Calculations with B3LYP in VASP 6.6.1 gave the minimum direct gaps of the 15 crystals of four elements listed here. Structural relaxation had been carried out earlier with a different method, LDA. Mean atomic masses were taken from the composition given by each formula and were not part of the calculated results.

| crystal | structure | mean atomic mass (u) | minimum direct gap (eV) |
|---|---|---|---|
| Be2Cd2SeS3 | Pmm2 | 52 | 3.007 |
| Mg2CdHg2Se5 | I-4m2 | 96 | 1.709 |
| Mg3Cd4HgSe8 | Pm | 85 | 2.252 |
| Zn2Cd2SeS3 | Pmm2 | 66 | 2.671 |
| BaSrTi2O6 | Fm-3m | 42 | 3.640 |
| ScInCu2O4 | C2/m | 44 | 3.253 |
| Mg2CdHg2Te5 | I-4m2 | 120 | 1.640 |
| Al3GaAsP3 | R3m | 40 | 3.092 |
| ZnCd3Te2Se2 | Cmm2 | 102 | 1.901 |
| GaInAsP | R3m | 73 | 1.075 |
| GaInCu2O4 | P2/m | 47 | 2.688 |
| Mg2Cd2SeS3 | Pmm2 | 56 | 3.198 |
| Mg2CdHg2S5 | I-4m2 | 72 | 2.323 |
| CsBa2PI2 | P-6m2 | 115 | 2.387 |
| Ba2ZrTiO6 | P4/mmm | 51 | 3.745 |

Of the crystals listed, Ba2ZrTiO6 had the largest minimum direct gap, 3.745 eV, and GaInAsP had the smallest minimum direct gap, 1.075 eV. A larger minimum direct gap mostly went together with a lower mean atomic mass. The tendency did not hold for CsBa2PI2 and GaInAsP. With a larger minimum direct gap (2.387 eV against 1.075 eV), CsBa2PI2 nevertheless had the higher mean atomic mass of the two (115 u against 73 u). Another exception was found for Ba2ZrTiO6 and Al3GaAsP3. Although Ba2ZrTiO6 had the larger minimum direct gap, at 3.745 eV compared with 3.092 eV for Al3GaAsP3, its mean atomic mass (51 u) was higher than that of Al3GaAsP3 (40 u). The series Mg2CdHg2S5 2.323 eV, Mg2CdHg2Se5 1.709 eV, Mg2CdHg2Te5 1.640 eV showed the minimum direct gap decreasing steadily as one element moved down its group.